## Computed formation energy and net spin moment per atom of crystals of space group Cmmm that contain platinum

The table lists the formation energy and net spin moment per atom of 7 crystals of space group Cmmm that contain platinum, calculated with PBEsol in the unnamed plane-wave code. Unlike the other columns, the mean atomic mass follows directly from the formula.

```
crystal	formation energy (eV/atom)	mean atomic mass (u)	net moment per atom (μB)
Fe7Pt	-0.0138	73.25	2.3
Fe4Co3Pt	-0.0041	74.41	2.0
FeNi6Pt	-0.0617	75.39	0.9
Mn3Co2PtGe6	-0.2046	76.13	0.4
Al5Co2Pt3	-0.7760	83.80	0.1
FeCoPt2	-0.1338	126.23	1.4
CoNiPt2	-0.0808	126.95	0.8
```

A higher formation energy tends to go with a larger net spin moment per atom. Fe4Co3Pt and Fe7Pt go against this tendency: Fe4Co3Pt has the higher formation energy (-0.0041 eV/atom against -0.0138 eV/atom), yet its net spin moment per atom is smaller (2.0 μB against 2.3 μB). Fe4Co3Pt has the highest formation energy in the table, -0.0041 eV/atom, and Al5Co2Pt3 the lowest, -0.7760 eV/atom.